Calculated values of formation energy, electronic permittivity and static permittivity are tabulated for 7 crystals of space group F-43m that contain fluorine. The method is PBE and the program Quantum ESPRESSO 7.5.

```json
[
  {"crystal": "MgSc4ZnN4F4", "formation energy (eV/atom)": -2.095, "electronic relative permittivity": 4.8, "static relative permittivity": 14},
  {"crystal": "CsKGaAgF6", "formation energy (eV/atom)": -2.417, "electronic relative permittivity": 2.5, "static relative permittivity": 19},
  {"crystal": "NaTiTlF6", "formation energy (eV/atom)": -2.991, "electronic relative permittivity": 2.4, "static relative permittivity": 10},
  {"crystal": "RbNaTiF6", "formation energy (eV/atom)": -3.237, "electronic relative permittivity": 2.1, "static relative permittivity": 6},
  {"crystal": "KNaTiF6", "formation energy (eV/atom)": -3.238, "electronic relative permittivity": 2.1, "static relative permittivity": 7},
  {"crystal": "KAgSiF6", "formation energy (eV/atom)": -2.647, "electronic relative permittivity": 2.0, "static relative permittivity": 7},
  {"crystal": "CsRbGeF6", "formation energy (eV/atom)": -2.756, "electronic relative permittivity": 2.0, "static relative permittivity": 7}
]
```

MgSc4ZnN4F4 has the highest formation energy in the table (−2.095 eV/atom) and KNaTiF6 the lowest (−3.238 eV/atom). The static permittivity and the formation energy tend to rise together. Compare NaTiTlF6 with KAgSiF6: the static permittivity is 10 and 7 respectively, so NaTiTlF6 has the higher static permittivity, yet its formation energy is lower (−2.991 eV/atom against −2.647 eV/atom).